**Data memo: volume per atom and orbital moment of the most magnetic element of crystals that contain iridium**

The table lists the volume per atom and orbital moment of the most magnetic element of 6 crystals that contain iridium, calculated with PBEsol in VASP. No calculation is needed for the mean atomic mass, which follows from the formula.

```
crystal             mean atomic mass (u)  volume per atom (Å³)  orbital moment of the most magnetic element (μB)
MnIr3 (Cu3Au type)                157.90                  13.5                                            0.1267
Mn3FeIr12 (Im-3m)                 157.96                  13.4                                            0.1280
MnFeIr6 (P4/mmm)                  158.01                  13.3                                            0.1253
MnAlNiIr (Pmmm)                    83.21                  12.8                                            0.0291
MnIr (P4/mmm)                     123.58                  12.7                                            0.0596
Co2NiIr (P4/mmm)                   92.19                  11.4                                            0.0888
```

The mean atomic mass and the orbital moment of the most magnetic element tend to rise together. Where the mean atomic mass is higher, the orbital moment of the most magnetic element is mostly higher. One exception is MnFeIr6 against MnIr3: MnFeIr6 has the higher mean atomic mass (158.01 u against 157.90 u), yet its orbital moment of the most magnetic element is lower (0.1253 μB against 0.1267 μB).